## Table of lattice parameter c and volume per atom for crystals of space group Pmm2 that contain sulfur

For 14 crystals of space group Pmm2 that contain sulfur, lattice parameter c and volume per atom were calculated with r2SCAN+D3(BJ) in the unnamed plane-wave code and are given in the table. Unlike the other columns, the mean atomic mass followed directly from the formula.

```
crystal    mean atomic mass (u)  c (Å)  volume per atom (Å³)
NbMo3S8                    53.1  5.572                  18.2
TaMo3S8                    60.4  5.569                  18.2
ReW3S8                     82.9  5.490                  17.9
Ti3ReS8                    48.9  5.691                  18.6
TaVS5                      56.0  8.552                  24.3
WMo3S8                     60.7  5.489                  17.9
Hf3ReS8                    81.5  5.951                  20.7
TiReWMoS8                  64.2  5.555                  17.8
TiReW2S8                   71.5  5.559                  17.9
V3ReS8                     49.6  5.443                  17.2
TiReMo2S8                  56.9  5.565                  17.8
NbW3S8                     75.1  5.567                  18.2
Nb2WMoS8                   60.2  5.652                  18.7
ReMo3S8                    60.9  5.500                  17.8
```

The lattice parameter c ranged from 5.443 Å for V3ReS8 to 8.552 Å for TaVS5. On the whole, a larger lattice parameter c went with a larger volume per atom in this table.

Against this tendency, TiReWMoS8 had a larger lattice parameter c than WMo3S8 (5.555 Å and 5.489 Å) but a smaller volume per atom (17.8 Å³ and 17.9 Å³). Another exception was found for TiReMo2S8 and ReW3S8. The lattice parameter c of TiReMo2S8 was larger (5.565 Å against 5.490 Å for ReW3S8), but its volume per atom of 17.8 Å³ was smaller than the 17.9 Å³ of ReW3S8.